Table of change in volume per atom, maximum gap near the Fermi level and distance to the site's neighbours for point defects in crystals that contain molybdenum

I have now computed change in volume per atom, maximum gap near the Fermi level and distance to the site's neighbours for 7 point defects in crystals that contain molybdenum with r2SCAN+rVV10, running the unnamed code, and the results are collected in the following table.

| crystal | crystal structure | defect | change in volume (%) | max. gap near the Fermi level (eV) | mean distance to neighbours (Å) |
|---|---|---|---|---|---|
| WMoTe4 | P-6m2 | As-doped, cell of 24 atoms | -2.051 | 0.46 | 2.52 |
| WMo3Te7Se | P3m1 | Cl-doped, cell of 48 atoms | -0.789 | 0.21 | 2.50 |
| WMo3Se3S5 | Cm | Re-doped, cell of 24 atoms | -0.348 | 0.58 | 2.45 |
| WMoTe2Se2 | P3m1 | S-doped, cell of 36 atoms | -0.478 | 0.54 | 2.42 |
| Mo3TeSeS4 | Cm | P-doped, cell of 45 atoms | -0.921 | 0.80 | 2.41 |
| MoO3 | Pnma | 2.08% Se | 3.475 | 1.42 | 2.40 |
| NiMoO4 | P2/c | Fe-doped, cell of 24 atoms | 0.676 | 1.02 | 2.03 |

Of the crystals in the table, As-doped WMoTe4 has the largest distance to the site's neighbours (2.52 Å) and Fe-doped NiMoO4 the smallest distance to the site's neighbours (2.03 Å). I see a general tendency for a larger maximum gap near the Fermi level to go with a smaller distance to the site's neighbours. The trend fails for As-doped WMoTe4 and Cl-doped WMo3Te7Se. As-doped WMoTe4 leads in maximum gap near the Fermi level, 0.46 eV to 0.21 eV, and yet its distance to the site's neighbours of 2.52 Å is larger than the 2.50 Å of Cl-doped WMo3Te7Se. The mean distance to the site's neighbours differs between the two groups, at 2.47 Å for the 4 crystals that contain tungsten and 2.28 Å for all others.